The table lists the defect formation energy, outward shift of the neighbours, density of states near the Fermi level and maximum shift of a host atom of 13 point defects in crystals that contain carbon. All values were calculated with PBE in VASP 6.6.1.

```
crystal     crystal structure                                              defect  defect formation energy (eV)  mean outward shift of neighbours (Å)  DOS within 0.4 eV of the Fermi level (states/eV per atom)  max. shift of a host atom (Å)
Zr2Hf2C3N                 R3m                   C-on-N antisite, cell of 32 atoms                         1.748                                -0.014                                                        0.2                          0.020
Si2GeC                   P3m1   Ge-on-Si antisite (3-fold site), cell of 36 atoms                         0.103                                 0.389                                                        0.2                          0.390
Hf3TiC3N                  R3m                         N vacancy, cell of 31 atoms                         3.417                                 0.038                                                        0.2                          0.040
Si4GeSn2C5                 Pm          Si vacancy (site 4 of 4), cell of 23 atoms                         5.990                                 0.280                                                        0.2                          0.390
HfC                 rock salt                        Hf vacancy, cell of 31 atoms                         9.014                                 0.096                                                        0.3                          0.096
ZrTaC2                   R-3m                        Ta vacancy, cell of 27 atoms                         6.320                                 0.111                                                        0.3                          0.119
Ti2TaNbC4                P2/m          Ti vacancy (site 2 of 2), cell of 31 atoms                         6.343                                 0.054                                                        0.3                          0.105
HfTiCN                    R3m                         N vacancy, cell of 27 atoms                         2.653                                 0.075                                                        0.3                          0.111
W2MoC3                  P-6m2  C vacancy (next to 3 Mo and 3 W), cell of 23 atoms                         2.602                                 0.015                                                        0.3                          0.027
WSiC2                  P6_3mc                        Si vacancy, cell of 31 atoms                         3.879                                 0.223                                                        0.4                          0.368
Mo3PC2                    R32                        Mo vacancy, cell of 23 atoms                         3.989                                 0.043                                                        0.4                          0.219
TaWC                     P3m1                        Ta vacancy, cell of 26 atoms                         4.146                                 0.014                                                        0.4                          0.069
NbVC2                    R-3m                  V-on-Nb antisite, cell of 28 atoms                         0.320                                -0.046                                                        0.5                          0.065
```

The outward shift of the neighbours is largest for the Ge-on-Si antisite in Si2GeC, at 0.389 Å, and smallest for the V-on-Nb antisite in NbVC2, at -0.046 Å. Maximum shift of a host atom and outward shift of the neighbours mostly rise together. A larger maximum shift of a host atom usually comes with a larger outward shift of the neighbours. Compare the Mo vacancy in Mo3PC2 with the Hf vacancy in HfC. The maximum shift of a host atom of the Mo vacancy in Mo3PC2 is larger, at 0.219 Å against 0.096 Å. But its outward shift of the neighbours is smaller, at 0.043 Å against 0.096 Å. The energies are for neutral defects. Atoms are taken from or given to the pure elements.